Results for crystals that contain molybdenum: mean nearest-neighbour distance, density and formation energy

I ran PET-OMAD-S calculations in UPET for 15 crystals that contain molybdenum, and the table gives the resulting mean nearest-neighbour distance, density and formation energy. I took the mean atomic mass directly from the formula, as it did not come out of the calculations. The calculations did not establish that every crystal here can be made. Several are known only on paper.

| crystal | structure | mean nearest-neighbour distance (Å) | density (g/cm³) | mean atomic mass (u) | formation energy (eV/atom) |
|---|---|---|---|---|---|
| WMo3 | Pmma | 2.7138 | 12.69 | 117.92 | 0.00 |
| Ru2Mo | CdI2 type | 2.5881 | 11.59 | 99.36 | 0.26 |
| TaWMoP3 | P-6m2 | 2.4575 | 10.53 | 92.28 | -0.75 |
| PdMoGe | P4/nmm | 2.5425 | 9.86 | 91.67 | -0.17 |
| W5MoN6 | Imm2 | 2.1689 | 15.11 | 91.60 | -0.34 |
| ZrHf2MoSi4 | Pmmm | 2.6281 | 8.28 | 82.06 | -0.43 |
| Al2Ru3Mo3 | R32 | 2.4864 | 9.36 | 80.63 | -0.17 |
| TaMoN2 | P-3m1 | 2.1887 | 12.39 | 76.23 | -0.86 |
| Zr2HfMoSi4 | Pmmm | 2.6342 | 7.17 | 71.15 | -0.47 |
| AlMo | P3m1 | 2.7321 | 6.63 | 61.47 | 0.04 |
| TiMoSiGe | P3m1 | 2.5534 | 6.69 | 61.13 | -0.37 |
| HfMo2Si6 | C222 | 2.5413 | 7.09 | 59.88 | -0.55 |
| ZrMo5N6 | C2/m | 2.1476 | 8.94 | 54.58 | -0.76 |
| ZrHfTi2MoN5 | Cm | 2.1208 | 8.48 | 53.14 | -1.61 |
| MoP2 | C2/m | 2.3804 | 6.10 | 52.63 | -0.64 |

- Crystals with a higher formation energy mostly had a larger mean nearest-neighbour distance as well.
- One exception was Al2Ru3Mo3: its formation energy was higher than that of Zr2HfMoSi4 (-0.17 eV/atom against -0.47 eV/atom), yet its mean nearest-neighbour distance was smaller (2.4864 Å against 2.6342 Å).
- AlMo had the largest mean nearest-neighbour distance in the table (2.7321 Å), and ZrHfTi2MoN5 had the smallest mean nearest-neighbour distance (2.1208 Å).